For 11 crystals of space group P3m1, the densities of states near the Fermi level were calculated at the LDA level using Quantum ESPRESSO 7.5. The results are collected in the following table. The crystal structures were relaxed beforehand with PBEsol. Note on the columns: the mean atomic mass is obtained from the formula, not from the calculations.

\begin{tabular}{lrr}
\hline
crystal & mean atomic mass (u) & DOS within 0.2 eV of the Fermi level (states/eV per atom) \\
\hline
NbW3CN3 & 87.31 & 0.39 \\
NbSiC2 & 36.25 & 0.59 \\
Al3NiCu & 40.64 & 0.20 \\
Co2NiSiGe & 55.45 & 0.76 \\
TiSi2C3 & 23.34 & 0.34 \\
In4Ag3Au & 122.48 & 0.32 \\
Ga3AsN2 & 52.02 & 0.14 \\
TaCr3CN3 & 48.87 & 0.42 \\
In4AuPd3 & 121.94 & 0.42 \\
ZrHfTiN3 & 59.93 & 0.34 \\
AlGaAsN & 46.41 & 0.15 \\
\hline
\end{tabular}

No clear trend connects the mean atomic mass with the density of states near the Fermi level for these crystals. Split the table into the 3 crystals that contain silicon and the rest. The mean density of states near the Fermi level is 0.56 states/eV per atom for the first group and 0.30 states/eV per atom for the second. At one end of the density of states near the Fermi level range stands Co2NiSiGe with 0.76 states/eV per atom. At the other end stands Ga3AsN2 with 0.14 states/eV per atom.